Calculations with r2SCAN in VASP gave the change in volume per atom and distance to the site's neighbours of 19 point defects in crystals that contain lead, which are listed in the table.

```
crystal	crystal structure	defect	change in volume (%)	mean distance to neighbours (Å)
Pb5Se4S	Immm	12.5% P	-2.09	2.93
PbS	rock salt	Mo-doped, cell of 32 atoms	-2.07	2.62
Pb2TeSe	Pm	Au-doped, cell of 24 atoms	-2.02	2.98
Pb2SO5	C2/m	25% In	-1.74	2.45
Pb5SeS4	Immm	12.5% P	-1.21	2.91
MgSn2Pb3Se6	P3m1	16.7% Sb	-0.50	2.92
RbPb2PBr2	P-6m2	12.5% Se	-0.36	3.25
In4PbTe3	I4/mcm	16.7% Br	-0.27	3.53
Rb2PbCl6	Fm-3m	Bi-doped, cell of 36 atoms	0.45	2.60
CaSnPb2	P4/mmm	12.5% Sr	0.54	3.50
GePb2C	R3m	25% N	0.66	2.42
SiPbC2	P3m1	Ga-doped, cell of 36 atoms	0.80	2.12
NbPbS2	P6_3/mmc	6.25% Se	1.07	2.59
BaHf2PbO6	Pmm2	8.33% N	1.31	2.16
SnPb4Te2S3	Fmm2	Sb-doped, cell of 30 atoms	2.41	3.13
Si5Ge6Pb	P3m1	6.67% Bi	2.74	2.75
SnPb3S4	P4/mmm	12.5% Bi	3.54	3.06
Ca3PbO	Pm-3m	P-doped, cell of 35 atoms	4.99	2.63
Si3Pb3N8	C2	6.25% S	5.15	2.27
```

The change in volume per atom and the distance to the site's neighbours showed no evident connection across these crystals. Of all entries, In4PbTe3 with 16.7% Br gave the largest distance to the site's neighbours (3.53 Å) and Ga-doped SiPbC2 the smallest (2.12 Å). Averaged over the 3 crystals that contain tellurium, the distance to the site's neighbours was 3.21 Å, against 2.70 Å for the rest.